Data for films with (100) faces: electron affinity, ionisation energy and minimum direct gap

The table lists the electron affinity, ionisation energy and minimum direct gap of 13 films with (100) faces, calculated with HSE06 in VASP. The geometries were taken from a prior relaxation with PBEsol.

| crystal | crystal structure | film | electron affinity (eV) | ionisation energy (eV) | minimum direct gap (eV) |
|---|---|---|---|---|---|
| ZrTiO4(100) | Pmma | 7.8 Å | 3.77 | 7.72 | 4.44 |
| KLaTiO4(100) | P4/nmm | 9.5 Å | 1.33 | 5.42 | 4.14 |
| ZrO2(100) | P4_2/nmc | 5.4 Å | 1.62 | 5.65 | 4.04 |
| KHS(100) | P2_1/m | 8.4 Å | 1.17 | 5.16 | 3.99 |
| Pb2SeS(100) | Pmn2_1 | 4.3 Å | 2.97 | 5.23 | 2.39 |
| Al3AsP2(100) | Imm2 | 7.8 Å | 4.12 | 6.15 | 2.36 |
| LiBeAs(100) | P4/nmm | 3.7 Å | 2.25 | 4.32 | 2.07 |
| Sc2GeS4(100) | I-4m2 | 7.8 Å | 3.58 | 4.97 | 1.73 |
| ZrHfSe4(100) | I-4m2 | 5.3 Å | 4.77 | 6.37 | 1.70 |
| Pb3TeSeS(100) | I4mm | 8.7 Å | 3.73 | 4.95 | 1.37 |
| Te5Se(100) | C2 | 11.8 Å | 4.36 | 5.43 | 1.18 |
| Al5SbAs4(100) | I-4m2 | 6.1 Å | 4.94 | 5.33 | 0.87 |
| OsSbSe(100) | P2_1/c | 11.7 Å | 4.61 | 5.14 | 0.70 |

The table shows a broad inverse relation between electron affinity and minimum direct gap: a larger electron affinity usually accompanies a smaller minimum direct gap. An exception is ZrTiO4(100): its electron affinity is larger than that of LiBeAs(100) (3.77 eV against 2.25 eV), yet its minimum direct gap is larger (4.44 eV against 2.07 eV).

The electron affinity of ZrTiO4(100), 3.77 eV, is close to that of Pb3TeSeS(100), 3.73 eV. Their minimum direct gap differs markedly, 4.44 eV against 1.37 eV. The minimum direct gap ranges from 0.70 eV for OsSbSe(100) to 4.44 eV for ZrTiO4(100). The 3 crystals that contain oxygen have a mean minimum direct gap of 4.21 eV, the remaining ones 1.84 eV.